Sheets that contain indium compared by electron affinity, ionisation energy and minimum direct gap

For 6 sheets that contain indium, the following table gives the electron affinity, ionisation energy and minimum direct gap. All values were calculated with PBE+D3, using VASP. The calculations use structures that had previously been relaxed with PBE+D3(BJ).

```
crystal,form,electron affinity (eV),ionisation energy (eV),minimum direct gap (eV)
GaInSeS,single layer,4.469,5.83,1.4
InTe,"parallel, Te over Te",3.927,5.18,1.3
LiInI2Br2,single layer,4.956,6.67,1.8
InCuP2Se6,single layer,4.385,5.00,0.6
In3Se2S,2 layers,4.574,5.74,1.2
InSe,4 layers,4.149,5.42,1.4
```

Of all the crystals listed, LiInI2Br2 has the highest ionisation energy (6.67 eV) and InCuP2Se6 the lowest (5.00 eV). As a rule, though not always, the crystals whose ionisation energy is higher are also those whose minimum direct gap is larger. An exception is In3Se2S: its ionisation energy is higher than that of InTe (5.74 eV against 5.18 eV), yet its minimum direct gap is smaller (1.2 eV against 1.3 eV).